Volume per atom and elastic constant C12 of crystals that contain manganese

Calculated values of volume per atom and elastic constant C12 are given for 16 crystals that contain manganese. The calculations used MEAM in LAMMPS 22 Jul 2025.

```
crystal              volume per atom (Å³)  C12 (GPa)
Mn3Fe5 (Im-3m)                     11.937        129
MnFeCo6 (Fm-3m)                    11.249        167
MnCo3 (P-6m2)                      11.268        140
Mn3Fe13 (P4/mmm)                   11.824        130
MnFeNi6 (Fm-3m)                    11.272        146
MnCo (CsCl type)                   11.384        175
Mn3Co2Ni (P4/mmm)                  11.454        205
MnCoNi6 (R-3m)                     11.180        166
MnFeNi2 (P4mm)                     11.564         81
Mn2Fe3Co3 (R-3m)                   11.654        142
Mn3Ni5 (Im-3m)                     11.483        184
Mn3Co5 (Im-3m)                     11.282        182
Mn3Fe2Ni5 (P4/mmm)                 11.685        222
MnFe2Co2Ni7 (P-4m2)                11.257        147
Mn3Co3Ni4 (P4mm)                   11.385         97
MnCo7 (P4/mmm)                     11.115        181
```

The elastic constant C12 does not follow the volume per atom in any clear way here. Mn3Fe5 has the largest volume per atom (11.937 Å³), while MnCo7 has the smallest volume per atom (11.115 Å³).